**Crystals of space group I4/mmm, formation energy, refractive index and mean nearest-neighbour distance**

We calculated formation energy, refractive index and mean nearest-neighbour distance for 6 crystals of space group I4/mmm with LDA, running VASP. The values follow.

```
crystal      formation energy (eV/atom)  long-wavelength refractive index  mean nearest-neighbour distance (Å)
Th2TeN2                          −2.045                               3.2                               2.5620
Th2SeN2                          −2.119                               3.0                               2.5221
Li3ICl2                          −1.791                               1.9                               2.4603
Ba2ScGaO4F2                      −3.375                               2.0                               2.1458
Ta2O5                            −2.991                               2.1                               1.8997
Li2CN2                           −0.850                               1.7                               1.5433
```

The highest refractive index is that of Th2TeN2, at 3.2, and the lowest is that of Li2CN2, at 1.7. A larger mean nearest-neighbour distance tends to go with a higher refractive index, though not without exceptions. The tendency fails for Li3ICl2 and Ta2O5: mean nearest-neighbour distance 2.4603 Å against 1.8997 Å, refractive index 1.9 against 2.1. The crystal with the larger mean nearest-neighbour distance, Li3ICl2, has the lower refractive index. Mean refractive index: 2.6 for the 3 crystals that contain nitrogen, 2.0 for the others.